Calculated density, mean nearest-neighbour distance and density of states near the Fermi level for crystals of two elements

The table lists density, mean nearest-neighbour distance and density of states near the Fermi level for 15 crystals of two elements, calculated with vdW-DF-C09 in SIESTA 5.4.2. The mean atomic mass is derived from the composition alone, not from the calculations.

```
crystal   structure  mean atomic mass (u)  density (g/cm³)  mean nearest-neighbour distance (Å)  DOS within 0.2 eV of the Fermi level (states/eV per atom)
Ni4N          Pm-3m                  49.8             8.25                                 2.00                                                       1.59
Y2In       P6_3/mmc                  97.5             5.94                                 3.16                                                       1.33
VAu3     Cu3Au type                 160.5            15.75                                 2.88                                                       0.86
NbC         WC type                  52.5             7.61                                 2.26                                                       0.81
TaC         WC type                  96.5            14.07                                 2.26                                                       0.81
Mg4Sc          I4/m                  28.4             2.08                                 3.08                                                       0.78
CrB            Cmcm                  31.4             6.36                                 1.96                                                       0.66
NbN       rock salt                  53.5             8.34                                 2.20                                                       0.49
PtTe2     CdI2 type                 150.1             9.96                                 2.72                                                       0.43
LiMg7         P-6m2                  22.1             1.67                                 3.13                                                       0.38
ScAg4          I4/m                  95.3             9.17                                 2.89                                                       0.35
Al2Ir        P4/mmm                  82.1             7.92                                 2.56                                                       0.32
NiGe           Pnma                  65.7             8.14                                 2.34                                                       0.31
CdAu3    Cu3Au type                 175.8            16.42                                 2.93                                                       0.30
TaS4         P4/mcc                  61.8             5.65                                 2.30                                                       0.22
```

The density and the mean atomic mass tend to increase together across the table. Compare NbN with Y2In: density 8.34 g/cm³ and 5.94 g/cm³, mean atomic mass 53.5 u and 97.5 u. Here the higher density comes with the lower mean atomic mass. Although the atoms of Y2In are heavier on average than those of NbN, Y2In is less dense. The volume per atom is 27.2 Å³ against 10.6 Å³, and since density is mean atomic mass divided by volume per atom, this explains the difference. The density is highest for CdAu3 at 16.42 g/cm³ and lowest for LiMg7 at 1.67 g/cm³.